### Density and lattice parameter a of crystals of space group P3m1 that contain sulfur

For 11 crystals of space group P3m1 that contain sulfur I have computed the density and lattice parameter a with SevenNet-l3i5+D3(BJ), using SevenNet. The results are collected in the table below. The mean atomic mass is derived from the formula of each crystal and not from the calculations.

```
crystal,mean atomic mass (u),density (g/cm³),a (Å)
W2TeS3,99,8.59,3.226
Al4Se3S,47,3.24,3.693
Sn2SeS3,69,4.79,3.703
Ga4Se3S,68,4.77,3.735
SnSeS,77,5.20,3.746
Zn3In2S6,56,4.33,3.865
Ga4In4Se7S,83,5.12,3.892
CdZnS2,60,4.51,3.954
In4Se3S,91,5.22,4.007
Mg2SeS,40,2.76,4.096
Cd3HgSe2S2,95,5.80,4.255
```

For these crystals, density and lattice parameter a seem to vary independently of one another. Going down the group in the series Al4Se3S 3.693 Å, Ga4Se3S 3.735 Å, In4Se3S 4.007 Å, I find that the lattice parameter a increases at every step. The lattice parameter a ranges from 3.226 Å for W2TeS3 to 4.255 Å for Cd3HgSe2S2.